# Minimum optical phonon frequency and band gap for a set of crystals of two elements

Using VASP at the PBE+D3(BJ) level, we obtained the minimum optical phonon frequency and band gap of 14 crystals of two elements, as listed below. The column of mean atomic masses follows from the composition alone and required no calculation.

| crystal | structure | min. optical phonon at Γ (cm⁻¹) | band gap (eV) | mean atomic mass (u) |
|---|---|---|---|---|
| SiS2 | rutile | -88 | 0.000 | 30.74 |
| NbTe2 | P6_3/mmc | 32 | 0.000 | 116.04 |
| Ca2N | R-3m | 171 | 0.000 | 31.39 |
| HgBr | I4_1/amd | -100 | 0.000 | 140.25 |
| AgSe3 | P4/mmm | 21 | 0.000 | 86.20 |
| IrSe2 | CdI2 type | 152 | 0.000 | 116.72 |
| PdBi2 | I4/mmm | 44 | 0.000 | 174.79 |
| ZnO | P4/nmm | -201 | 0.000 | 40.69 |
| Cu2O | Pn-3m | 63 | 0.536 | 47.70 |
| SnS2 | P4_2/nmc | 39 | 0.912 | 60.94 |
| HfS2 | P6_3mc | 20 | 0.971 | 80.87 |
| SiS2 | P4_2/nmc | 46 | 1.542 | 30.74 |
| La2O3 | P-3m1 | 102 | 3.871 | 65.16 |
| ZnCl2 | Pna2_1 | 34 | 3.989 | 45.43 |

In the present data, band gap and minimum optical phonon frequency vary largely independently of each other. Of all entries, Ca2N has the highest minimum optical phonon frequency (171 cm⁻¹) and ZnO the lowest (-201 cm⁻¹). Where a frequency in the table is negative, it represents an imaginary mode, and the structure cannot be regarded as stable in this form.